## Crystals that contain phosphorus: densities of states near the Fermi level

The following densities of states near the Fermi level values were obtained from SIESTA calculations with revPBE. The set comprised 9 crystals that contain phosphorus. Structural relaxation had been done separately, with PBE. Unlike the other columns, the mean atomic mass came directly from the composition.

| crystal | structure | mean atomic mass (u) | DOS within 0.2 eV of the Fermi level (states/eV per atom) |
|---|---|---|---|
| Al2Ga2PN3 | Cm | 33.3 | 0.02 |
| Al3GaPN3 | P3m1 | 28.0 | 0.06 |
| LaB5P | P4mm | 32.0 | 0.27 |
| TaNbP2 | Pmc2_1 | 84.0 | 0.42 |
| Ni3Ru3P4 | Pmm2 | 60.3 | 0.56 |
| VMnP2 | P-3m1 | 42.0 | 0.70 |
| MgOsP2 | R3m | 69.1 | 0.92 |
| W2P | I4_1/amd | 132.9 | 1.26 |
| Mo2P | I4_1/amd | 74.3 | 1.36 |

In most cases, the crystals with the higher mean atomic mass also showed the higher density of states near the Fermi level. The trend did not hold for TaNbP2 compared with VMnP2. Although TaNbP2 had the higher mean atomic mass (84.0 u versus 42.0 u), its density of states near the Fermi level (0.42 states/eV per atom) was lower than that of VMnP2 (0.70 states/eV per atom). The highest density of states near the Fermi level in the table belonged to Mo2P, at 1.36 states/eV per atom, and the lowest to Al2Ga2PN3, at 0.02 states/eV per atom.